Results for formation energy and lattice parameter a of crystals of space group R3m that contain nitrogen

This table contains 12 crystals of space group R3m that contain nitrogen. Their formation energy and lattice parameter a were computed in VASP with SCAN.

| crystal | formation energy (eV/atom) | a (Å) |
|---|---|---|
| AlInSbN | −0.072 | 3.903 |
| GaInSbN | 0.077 | 3.894 |
| NaGeNO | −0.286 | 3.689 |
| InBSbN | 0.051 | 3.635 |
| NaSiNO | −0.701 | 3.587 |
| NaCNO | −1.090 | 3.527 |
| MgSnN2 | −0.391 | 3.404 |
| MgGeN2 | −0.529 | 3.204 |
| NbCrCN | −0.713 | 3.089 |
| TiNbCN | −1.253 | 3.078 |
| GaBN2 | −0.589 | 2.889 |
| AlBN2 | −1.164 | 2.849 |

Crystals with a higher formation energy tend to have a larger lattice parameter a as well. One exception is given by GaBN2, whose formation energy (−0.589 eV/atom) is higher than that of NaCNO (−1.090 eV/atom) while its lattice parameter a (2.889 Å) is smaller than that of NaCNO (3.527 Å). A deviation of the same kind is observed for MgSnN2 relative to NaSiNO. The formation energy of MgSnN2 is higher, at −0.391 eV/atom against −0.701 eV/atom, but a smaller lattice parameter a is obtained for it (3.404 Å against 3.587 Å). The lattice parameter a ranges from 2.849 Å for AlBN2 to 3.903 Å for AlInSbN.